## Basal-plane phonon-limited resistivity at 300 K, Debye temperature, electron–phonon coupling constant and maximum zone-centre phonon frequency without LO shift in a set of crystals of space group P4/mmm

The table lists 9 crystals of space group P4/mmm with their basal-plane phonon-limited resistivity at 300 K, Debye temperature, electron–phonon coupling constant and maximum zone-centre phonon frequency without LO shift. All values were calculated with PBEsol in the unnamed code.

| crystal | basal-plane phonon-limited resistivity at 300 K (μΩ cm) | elastic Debye temperature (K) | electron–phonon coupling λ | max. phonon at Γ, no LO shift (cm⁻¹) |
|---|---|---|---|---|
| Ta3AlRu2 | 35.52 | 334.99 | 0.71 | 289.99 |
| TiAl | 16.65 | 564.18 | 0.43 | 310.36 |
| ZrVB2 | 9.64 | 644.56 | 0.33 | 720.55 |
| Ti3Ru2W | 8.99 | 426.21 | 0.33 | 348.54 |
| TiRu2Ge | 20.12 | 438.38 | 0.29 | 316.29 |
| Al2CuRh3 | 7.75 | 471.27 | 0.19 | 370.90 |
| ZrHfC2 | 15.77 | 606.61 | 0.17 | 562.39 |
| TaAl2Cu | 8.36 | 448.94 | 0.16 | 373.93 |
| Al3Rh2Ru | 5.55 | 543.78 | 0.14 | 396.68 |

ZrVB2 has the highest Debye temperature in the table, at 644.56 K. Ta3AlRu2 has the lowest Debye temperature, at 334.99 K. Compare the maximum zone-centre phonon frequency without LO shift with the Debye temperature. In most cases the crystal whose maximum zone-centre phonon frequency without LO shift is higher also has the higher Debye temperature. Compare TaAl2Cu and TiAl. TaAl2Cu has the higher maximum zone-centre phonon frequency without LO shift, 373.93 cm⁻¹ against 310.36 cm⁻¹. But its Debye temperature, 448.94 K, is lower than the 564.18 K of TiAl. Split the table in two. The 4 crystals that contain ruthenium have a mean Debye temperature of 435.84 K. The others have a mean of 547.11 K.